Point defects in crystals that contain gallium: change in volume per atom and distance to the site's neighbours

The table below lists the change in volume per atom and distance to the site's neighbours of 9 point defects in crystals that contain gallium, calculated with PBEsol in GPAW.

| crystal | crystal structure | defect | change in volume (%) | mean distance to neighbours (Å) |
|---|---|---|---|---|
| Ga4InSb5 | Cm | 8.33% Zn | -0.895 | 2.60 |
| LiGa2Ir | Heusler | Si-doped, cell of 32 atoms | -0.408 | 2.54 |
| Li2GaRh | F-43m | Ir-doped, cell of 32 atoms | 0.008 | 2.58 |
| AlGaAu | R-3m | Ag-doped, cell of 24 atoms | 0.019 | 2.62 |
| GaInSbAs | Pmm2 | 25% Cd, −1.5% biaxial strain in the (001) plane | 0.456 | 2.67 |
| GaAs | Pa-3 | 6.25% Ge | 0.572 | 2.53 |
| GaInS3 | R32 | Sn-doped, cell of 30 atoms | 0.891 | 2.63 |
| GaBP2 | P-4m2 | 25% Cd | 1.411 | 2.40 |
| Ga3Ru | P4_2/mnm | 4.17% Pb | 1.490 | 2.66 |

Of the crystals in the table, GaInSbAs with 25% Cd has the largest distance to the site's neighbours (2.67 Å) and GaBP2 with 25% Cd the smallest (2.40 Å). The table does not suggest any clear connection between the distance to the site's neighbours and the change in volume per atom.

The mean distance to the site's neighbours is 2.63 Å among the 3 crystals that contain indium and 2.56 Å among those that do not. A similar distance to the site's neighbours does not imply a similar change in volume per atom: Si-doped LiGa2Ir (2.54 Å) and GaAs with 6.25% Ge (2.53 Å) have values of the change in volume per atom of -0.408 % and 0.572 %.